The table below lists the elastic constant C11 and density of 16 crystals that contain phosphorus, calculated with PET-OMAD-S in UPET 0.3.1.

| crystal | structure | C11 (GPa) | density (g/cm³) |
|---|---|---|---|
| Mg3P2 | P-3m1 | 113.38 | 2.330 |
| Ca4P2O | I4/mmm | 140.36 | 2.682 |
| SrAl2P2 | P6_3/mmc | 127.96 | 3.031 |
| Al2AsP | I-42d | 109.77 | 3.070 |
| Al4AsPN2 | P-42m | 189.63 | 3.295 |
| BaMg2AsP | P4mm | 78.03 | 3.397 |
| K3Cu3P2 | R-3m | 46.32 | 3.424 |
| GaB4P2N3 | R3m | 339.69 | 3.894 |
| InB3P4 | I-42m | 217.70 | 3.935 |
| Y2AlP3 | P-6m2 | 152.35 | 4.048 |
| AlGa3P2N2 | P3m1 | 169.36 | 4.375 |
| P2Se | I4_1/amd | 142.48 | 4.618 |
| GaSbAsP | R3m | 77.64 | 4.642 |
| CdRuAsP | R3m | 112.57 | 6.304 |
| HfAlTlP2 | P-4m2 | 30.64 | 6.442 |
| Cd3Ag3AsP2 | P-6 | 103.02 | 7.922 |

Of all entries, Cd3Ag3AsP2 has the highest density (7.922 g/cm³) and Mg3P2 the lowest (2.330 g/cm³). The elastic constant C11 and the density show no clear relation in this table. For Mg3P2 and CdRuAsP, the elastic constant C11 is nearly identical (113.38 GPa, 112.57 GPa), while the density is 2.330 g/cm³ and 6.304 g/cm³ respectively.